The Young's modulus, elastic constant C11 and volume per atom of 6 crystals that contain tantalum have been calculated with optB86b-vdW, using VASP. The results are collected in the following table.

| crystal | structure | Young's modulus (GPa) | C11 (GPa) | volume per atom (Å³) |
|---|---|---|---|---|
| TaC | zinc blende | 215 | 329 | 13.98 |
| TaGe | rock salt | 165 | 385 | 18.06 |
| ZrTaC2 | P4/mmm | 495 | 532 | 11.93 |
| TaVC2 | P4/mmm | 526 | 600 | 10.20 |
| TaMoC2 | P4/mmm | 505 | 602 | 10.75 |
| TaC | rock salt | 547 | 748 | 11.14 |

Crystals with a larger volume per atom tend to have a lower Young's modulus. An exception is found in TaC (rock salt) and TaVC2: the volume per atom of TaC (rock salt) is larger (11.14 Å³ against 10.20 Å³), yet its Young's modulus is higher (547 GPa against 526 GPa). The volume per atom ranges from 10.20 Å³ for TaVC2 to 18.06 Å³ for TaGe.